For 10 crystals that contain arsenic, the table gives minimum direct gaps. The values come from TPSS calculations that I run in VASP 6.6.1. These values use structures that I first relax with PBEsol. I include the mean atomic mass for comparison, but it comes straight from the formula, not from the calculations.

```
crystal             mean atomic mass (u)  minimum direct gap (eV)
BAsO4 (I-4)                         25.0                     4.94
Li6NbAsO8 (P2)                      21.1                     3.60
Li6BiAsO8 (P2)                      28.3                     2.16
Al3AsP2 (Imm2)                      36.3                     1.62
Al2GaAs3 (I-4m2)                    58.1                     1.42
Ag5AsS4 (Cmc2_1)                    74.3                     0.84
Al2InSb2As (I-4m2)                  81.2                     0.54
LaZnAgAs2 (P3m1)                    92.4                     0.32
KZnAs (P6_3mc)                      59.8                     0.23
In2AsP (Cm)                         83.9                     0.21
```

Of all the crystals here, BAsO4 comes out with the largest minimum direct gap (4.94 eV), while In2AsP has the smallest (0.21 eV). On the whole, the minimum direct gap falls as the mean atomic mass rises: where the mean atomic mass is higher, the minimum direct gap tends to be smaller. Against this tendency, Al2InSb2As has a higher mean atomic mass than KZnAs (81.2 u against 59.8 u) and yet a larger minimum direct gap (0.54 eV against 0.23 eV). Averaged over the crystals that contain oxygen, 3 in all, the minimum direct gap is 3.57 eV. For the rest it is 0.74 eV.